## Band gaps in a set of crystals of space group R-3m that contain oxygen

The table below lists the band gaps of 6 crystals of space group R-3m that contain oxygen, as calculated with mTASK in VASP 6.6.1. All structures were first relaxed with r2SCAN, and the calculations were then performed on them. The mean atomic mass is not a result of the calculations. It follows directly from the chemical formula.

```
crystal   mean atomic mass (u)  band gap (eV)
Sn2SO3                   52.91            3.4
GaCuO2                   41.32            1.7
LuAl2CNO                 45.16            0.9
YAl2CNO                  30.81            0.9
ScAl2CNO                 23.49            0.9
Al2AsCNO                 28.48            0.0
```

The largest band gap is found for Sn2SO3 and the smallest for Al2AsCNO. On the whole, the crystals with the higher mean atomic mass are also those with the larger band gap. Not every pair follows this pattern. For LuAl2CNO the mean atomic mass is 45.16 u and for GaCuO2 it is 41.32 u, so LuAl2CNO has the higher mean atomic mass, yet the band gap of LuAl2CNO, 0.9 eV, is smaller than the 1.7 eV of GaCuO2.